Computed surface energy and mean nearest-neighbour distance for films with (0001) faces

This memo covers 8 films with (0001) faces. Their surface energy and mean nearest-neighbour distance come from MACE-MPA-0 calculations run in MACE 0.3.16 and are given in the table that follows.

```
crystal         crystal structure    film  surface energy (J/m²)  mean nearest-neighbour distance (Å)
Ta2Co9W(0001)                R-3m  12.3 Å                    2.6                                2.503
CoIr2(0001)             CdI2 type  19.1 Å                    1.9                                2.587
VSi2(0001)                 P6_422   6.3 Å                    1.9                                2.475
ScHf3(0001)              P6_3/mmc  10.1 Å                    1.5                                3.013
GaInO3(0001)                  R-3  18.8 Å                    1.2                                2.007
Ga2O3(0001)                  R-3c   9.0 Å                    1.0                                1.894
La(0001)                      hcp   8.9 Å                    0.6                                3.708
CaMg2Bi2(0001)              P-3m1  15.2 Å                    0.5                                2.967
```

No clear trend links mean nearest-neighbour distance to surface energy in this set of crystals. With almost equal mean nearest-neighbour distance, 3.013 Å for ScHf3(0001) and 2.967 Å for CaMg2Bi2(0001), the two crystals still differ clearly in surface energy, at 1.5 J/m² and 0.5 J/m². The surface energy spans a range from 0.5 J/m² for CaMg2Bi2(0001) up to 2.6 J/m² for Ta2Co9W(0001).